Each row of the table is one of 11 crystals of space group Fm-3m, and the columns give the density of states near the Fermi level, volume per atom, band gap and Young's modulus. These values were obtained by calculation with LDA in VASP.

```
crystal    DOS within 0.2 eV of the Fermi level (states/eV per atom)  volume per atom (Å³)  band gap (eV)  Young's modulus (GPa)
AlRu3                                                            1.3                13.325           0.00                  101.6
LiPt7                                                            1.1                14.360           0.00                  267.9
Li3Au                                                            0.3                14.194           0.00                   33.0
Li3Mg                                                            0.5                18.889           0.00                   19.1
LiAg7                                                            0.3                15.763           0.00                  106.6
Ti3Al                                                            1.6                15.646           0.00                   56.3
Li3Ag                                                            0.4                15.135           0.00                   23.8
Li3Cd                                                            0.4                16.545           0.00                   28.0
AlCu3                                                            0.3                11.644           0.00                  111.3
BaLaFe2O6                                                        0.4                11.120           0.00                  281.2
Li3Zn                                                            0.4                14.836           0.00                   28.0
```

The highest Young's modulus belongs to BaLaFe2O6 (281.2 GPa), the lowest to Li3Mg (19.1 GPa). A crystal with a higher Young's modulus will, more often than not, have a smaller volume per atom. The trend breaks for LiAg7 and Li3Au: LiAg7 has a higher Young's modulus (106.6 GPa, against 33.0 GPa for Li3Au), but the volume per atom of LiAg7 is larger, at 15.763 Å³ against 14.194 Å³. Judging by Young's modulus alone, you might expect the trend to hold for LiPt7 and AlRu3, since LiPt7 has the higher Young's modulus (267.9 GPa against 101.6 GPa). It does not hold here either: the volume per atom of LiPt7, 14.360 Å³, is larger than the 13.325 Å³ found for AlRu3.